The table below lists the density of states near the Fermi level, work function, mean nearest-neighbour distance and surface energy of 14 films with (11-20) faces that contain tellurium, all calculated with PBEsol in VASP.

```
crystal            crystal structure   film  DOS within 0.2 eV of the Fermi level (states/eV per atom)  work function (eV)  mean nearest-neighbour distance (Å)  surface energy (J/m²)
GaInTe2(11-20)                  R-3m  8.4 Å                                                        0.4                 4.6                                 2.79                  0.309
In2TeSe(11-20)                  R-3m  6.4 Å                                                        0.5                 4.5                                 2.88                  0.398
Cd2SnTeSe2(11-20)              P-3m1  6.3 Å                                                        0.4                 4.6                                 2.82                  0.556
Cr3Te2Se(11-20)                P-6m2  3.8 Å                                                        0.5                 4.3                                 2.59                  0.322
MnNiTe2(11-20)                  R-3m  7.6 Å                                                        0.7                 4.6                                 2.57                  0.665
CdSnTe2(11-20)                  R-3m  6.5 Å                                                        0.3                 4.6                                 2.91                  0.446
ZnCuTe2(11-20)                  P3m1  6.2 Å                                                        0.7                 5.3                                 2.52                  0.430
AgSbTe2(11-20)                  R-3m  8.6 Å                                                        0.2                 4.4                                 2.82                  0.431
PtTeSe(11-20)                   P3m1  7.9 Å                                                        0.7                 5.0                                 2.51                  0.998
PdPtTe2(11-20)                 P-3m1  6.3 Å                                                        0.5                 4.7                                 2.65                  0.581
Bi2TeSe(11-20)                  R-3m  7.0 Å                                                        0.6                 4.4                                 2.97                  0.383
NiTeSe(11-20)                   P3m1  9.2 Å                                                        0.5                 4.8                                 2.36                  0.770
NiCuTeSe(11-20)                  R3m  7.3 Å                                                        0.5                 4.8                                 2.37                  0.331
PdTe2(11-20)               CdI2 type  6.1 Å                                                        0.4                 4.9                                 2.62                  0.700
```

As a loose trend, the work function is smaller in those crystals whose mean nearest-neighbour distance is larger. The comparison of CdSnTe2(11-20) with Cr3Te2Se(11-20) goes against the trend. With 2.91 Å to 2.59 Å, CdSnTe2(11-20) has the larger mean nearest-neighbour distance, but with 4.6 eV to 4.3 eV, its work function is the larger of the two. Another pair that goes against the trend is ZnCuTe2(11-20) and NiTeSe(11-20). Although ZnCuTe2(11-20) has a larger mean nearest-neighbour distance (2.52 Å, against 2.36 Å for NiTeSe(11-20)), its work function is larger: 5.3 eV as opposed to 4.8 eV. For work function, ZnCuTe2(11-20) sits at the upper end of the table with 5.3 eV and Cr3Te2Se(11-20) at the lower end with 4.3 eV.